The table lists the mean nearest-neighbour distance and band gap of 14 crystals of space group R3m that contain oxygen, which we calculate with PBEsol in Quantum ESPRESSO.

```
crystal     mean nearest-neighbour distance (Å)  band gap (eV)
MgCdO2                                    2.024            0.7
K3LiNb4O12                                2.029            2.3
CsKZnS2O6                                 1.856            4.0
AlCuSO                                    2.139            0.0
KClO3                                     1.771            5.0
LiHg5O3F5                                 2.161            0.0
Mg4Zn3O7                                  2.111            2.3
LiZn5O3F5                                 1.976            1.9
LiCd5O3F5                                 2.146            0.8
HfTiNO                                    2.147            0.0
KCNO                                      1.596            4.4
Cs2CdSeSO6                                1.966            3.3
SrMgSO                                    2.488            2.2
Ti2O3                                     1.967            0.0
```

The table places SrMgSO at the top in mean nearest-neighbour distance, with 2.488 Å, and KCNO at the bottom, with 1.596 Å. Crystals with a larger band gap mostly have a smaller mean nearest-neighbour distance. An exception is SrMgSO, whose band gap of 2.2 eV is larger than that of Ti2O3 (0.0 eV), while its mean nearest-neighbour distance, 2.488 Å, is larger than that of Ti2O3, 1.967 Å. Along the series LiZn5O3F5 1.976 Å, LiCd5O3F5 2.146 Å, LiHg5O3F5 2.161 Å, the mean nearest-neighbour distance rises at each step down the group.